Crystals that contain platinum compared by volume per atom and density

Calculated values only: volume per atom and density of 20 crystals that contain platinum, obtained with VASP at the LAK level. The mean atomic mass is not a calculated result. It follows directly from the formula.

| crystal | mean atomic mass (u) | volume per atom (Å³) | density (g/cm³) |
|---|---|---|---|
| K2PtBr4 (P4/mmm) | 85 | 33.6 | 4.19 |
| Rb2PtI6 (Fm-3m) | 125 | 41.4 | 5.02 |
| TiPtSi2 (Pmn2_1) | 75 | 15.6 | 7.96 |
| Li2GaPt (F-43m) | 70 | 14.0 | 8.24 |
| Al3NiPtRh (P3m1) | 73 | 13.5 | 8.98 |
| In2Pt (antifluorite) | 142 | 23.1 | 10.17 |
| CoPt3Si3Ge (Pm) | 100 | 14.8 | 11.26 |
| PtS (rock salt) | 114 | 16.5 | 11.42 |
| LuPtSb (half-Heusler) | 164 | 23.6 | 11.52 |
| NbPtMo2 (P4/mmm) | 120 | 16.6 | 11.97 |
| PtSn (NiAs type) | 157 | 21.1 | 12.36 |
| NbPtRh2 (P4/mmm) | 123 | 15.4 | 13.28 |
| NaPt3B (P6/mmm) | 124 | 15.3 | 13.43 |
| VPt (P4/mmm) | 123 | 14.4 | 14.18 |
| PtB (NiAs type) | 103 | 11.2 | 15.21 |
| LaPt5 (P6/mmm) | 186 | 19.5 | 15.81 |
| Pt3Sn (Cu3Au type) | 176 | 17.0 | 17.23 |
| AgPt3 (Cu3Au type) | 173 | 16.6 | 17.30 |
| ZnPt3 (Cu3Au type) | 163 | 15.4 | 17.50 |
| PtIr3 (P2/m) | 193 | 15.4 | 20.84 |

- The density ranges from 4.19 g/cm³ for K2PtBr4 to 20.84 g/cm³ for PtIr3.
- In general, density and mean atomic mass go up together here, with a few departures.
- Not every pair fits. PtB has 15.21 g/cm³ for the density and In2Pt has 10.17 g/cm³, but the mean atomic mass of PtB (103 u) is lower than that of In2Pt (142 u).
- In2Pt is less dense than PtB although its atoms are heavier. They take up more room: 23.1 Å³ per atom against 11.2 Å³. Since density is mean atomic mass over volume per atom, that accounts for it.
- Compare CoPt3Si3Ge with Rb2PtI6 as well. The density of CoPt3Si3Ge is higher (11.26 g/cm³ vs 5.02 g/cm³), while the mean atomic mass of CoPt3Si3Ge is lower (100 u vs 125 u).
- Volume per atom of Rb2PtI6 is 41.4 Å³, against 14.8 Å³ for CoPt3Si3Ge. That is why Rb2PtI6 is the less dense of the two even with heavier atoms. Density is mean atomic mass over volume per atom.
- Similar density, different mean atomic mass: PtS has 11.42 g/cm³ and 114 u, LuPtSb has 11.52 g/cm³ and 164 u.